The following data cover 19 crystals that contain manganese. Their maximum atomic spin moment and degree of spin polarisation near the Fermi level were calculated with PBE, using GPAW.

```
crystal,structure,max. spin moment of an atom (μB),degree of spin polarisation (%)
Mn3CrGe4,R3,1.988,22
MnZnNiSn,P4mm,3.153,26
MnCrSe2,Imm2,3.780,29
Mn3Fe3Pt2,P-4m2,3.165,10
Mn2BiSbO6,Cm,3.655,100
Mn3Co3Pt2,P-4m2,3.122,0
TaNbMn2Ru4,R-3m,3.377,71
Mn2CoCuSb2,R3m,3.656,98
MnFe6,C2/m,2.267,48
MnCo,CsCl type,2.747,83
Mn3ZnN,Pm-3m,1.381,21
MnTe,rock salt,4.022,23
MnAl2W,P4/mmm,2.576,5
MnAlNi,P6_3/mmc,2.893,42
MnMo,Cmmm,1.643,39
MnPd3,I4/mmm,3.861,3
MnCo3,P2/m,2.808,46
Mn2Al2GaPb,P4mm,2.117,19
MnInNiAg,P4mm,3.614,29
```

At 4.022 μB, the maximum atomic spin moment of MnTe is the largest in the table. The maximum atomic spin moment of Mn3ZnN, at 1.381 μB, is the smallest. There is no evident connection here between maximum atomic spin moment and degree of spin polarisation near the Fermi level. Mn2BiSbO6 and MnInNiAg have nearly the same maximum atomic spin moment (3.655 μB and 3.614 μB) but clearly different degrees of spin polarisation near the Fermi level (100 % and 29 %).